For 16 crystals with the rock-salt structure, minimum direct gap and volume per atom were calculated with SCAN in VASP 6.6.1 and are tabulated below. The mean atomic mass is taken from the formula rather than computed.

| crystal | minimum direct gap (eV) | mean atomic mass (u) | volume per atom (Å³) |
|---|---|---|---|
| AlN | 6.62 | 20.5 | 8.16 |
| NaI | 4.45 | 74.9 | 33.13 |
| BaTe | 2.34 | 132.5 | 43.84 |
| MgS | 4.71 | 28.2 | 17.42 |
| KF | 6.89 | 29.0 | 18.56 |
| SrTe | 2.88 | 107.6 | 37.64 |
| PbSe | 0.57 | 143.1 | 29.07 |
| ZnO | 2.90 | 40.7 | 9.71 |
| KI | 4.56 | 83.0 | 43.96 |
| NaF | 7.37 | 21.0 | 11.76 |
| TlCl | 2.62 | 119.9 | 32.66 |
| LiCl | 7.59 | 21.2 | 16.25 |
| KCl | 5.83 | 37.3 | 30.68 |
| KBr | 5.06 | 59.5 | 35.56 |
| LaN | 0.19 | 76.5 | 18.50 |
| SrSe | 3.23 | 83.3 | 30.78 |

With 7.59 eV, LiCl tops the table in minimum direct gap. At the bottom is LaN, with 0.19 eV. A larger minimum direct gap mostly goes with a lower mean atomic mass. Compared with LaN, SrTe has a larger minimum direct gap (2.88 eV, 0.19 eV) and still a higher mean atomic mass (107.6 u, 76.5 u). The minimum direct gap of SrTe (2.88 eV) is close to that of ZnO (2.90 eV), while the mean atomic masses differ clearly (107.6 u and 40.7 u).